Computed lattice parameter b, band gap and volume per atom of crystals of space group C222

Below you will find lattice parameter b, band gap and volume per atom of 11 crystals of space group C222. The numbers come from RPBE calculations run in SIESTA 5.4.2.

| crystal | b (Å) | band gap (eV) | volume per atom (Å³) |
|---|---|---|---|
| V2WGe6 | 8.5046 | 0.00 | 15.630 |
| Nb2WGe6 | 8.7365 | 0.00 | 16.654 |
| Ta2WGe6 | 8.7493 | 0.00 | 16.629 |
| Al8CuAg3 | 8.9718 | 0.00 | 17.666 |
| TiSi2O6 | 9.5117 | 4.05 | 16.177 |
| Si2SnO6 | 9.5705 | 2.98 | 16.735 |
| HfSi2O6 | 9.9181 | 5.17 | 17.470 |
| CuAg3Au8 | 9.9640 | 0.00 | 19.474 |
| ZrSi2O6 | 9.9835 | 5.25 | 17.666 |
| Hf2SnO6 | 10.7450 | 3.45 | 25.063 |
| CuAuSn8 | 11.9324 | 0.00 | 26.725 |

The largest volume per atom in the table belongs to CuAuSn8, at 26.725 Å³, and the smallest to V2WGe6, at 15.630 Å³. In most cases a larger lattice parameter b goes along with a larger volume per atom. The trend breaks for TiSi2O6 and Nb2WGe6. With 9.5117 Å against 8.7365 Å, the lattice parameter b of TiSi2O6 is larger, while its volume per atom of 16.177 Å³ is smaller than the 16.654 Å³ of Nb2WGe6. Going down the group in the series TiSi2O6 16.177 Å³, ZrSi2O6 17.666 Å³, HfSi2O6 17.470 Å³, the volume per atom does not move in one direction all the way. Taking the 3 crystals that contain tin as one group, their mean volume per atom is 22.841 Å³, while the rest of the table averages 17.171 Å³. Expect the RPBE band gaps to sit somewhat below measured values, as they usually do.